## Crystals that contain aluminium and their band gaps

This table collects calculated band gaps for 8 crystals that contain aluminium, obtained with r2SCAN+rVV10 as implemented in VASP. The crystal structures were relaxed with LDA before these calculations. Unlike the other columns, the mean atomic mass follows from the formula alone and was not calculated.

| crystal | structure | mean atomic mass (u) | band gap (eV) |
|---|---|---|---|
| Mg2Sc2AlGaO8 | Pm | 25.9 | 4.48 |
| Sc7AlN8 | Cmmm | 28.4 | 0.34 |
| Sc2AlBiO6 | R3 | 42.2 | 3.09 |
| Sc2AlIn3N6 | C2/m | 45.4 | 2.76 |
| LaLuAl2O6 | I-42m | 46.4 | 4.37 |
| Y2Sc6AlInN10 | P1 | 36.5 | 0.85 |
| ScAlN2 | Pmmn | 25.0 | 1.25 |
| AlGa5AsP5 | Cm | 50.4 | 0.81 |

The band gap ranges from 0.34 eV for Sc7AlN8 to 4.48 eV for Mg2Sc2AlGaO8. The mean atomic mass and the band gap show no clear relation in this table. Split by whether they contain oxygen, the crystals give mean values of band gap of 3.98 eV for the 3 that do and 1.20 eV for those that do not.